The table gives band gaps for 11 crystals that contain oxygen, calculated with PBE+D4 in CP2K 2026.2. Relaxation of the structures was done first, with PBE+D3(BJ). Mean atomic mass is not a calculated result. It follows from the formula.

| crystal | mean atomic mass (u) | band gap (eV) |
|---|---|---|
| BNO2 (Pmm2) | 14 | 0.327 |
| Al2CO (Ima2) | 20 | 0.000 |
| Al2CO (P-4m2) | 20 | 1.050 |
| Al2CO (R3m) | 20 | 0.000 |
| P2O3 (Pccn) | 22 | 1.954 |
| As2O3 (Pccn) | 40 | 2.893 |
| Sb2O3 (Pccn) | 58 | 1.888 |
| In2Cd2O5 (P-3m1) | 59 | 0.419 |
| AuO2 (Cmcm) | 76 | 0.000 |
| Bi2O3 (Pccn) | 93 | 2.129 |
| Tl2O (R-3m) | 142 | 0.308 |

There is no steady trend in the band gap across P2O3 1.954 eV, As2O3 2.893 eV, Sb2O3 1.888 eV, Bi2O3 2.129 eV, a series in which one element descends one group. The band gap and the mean atomic mass appear unrelated across this table.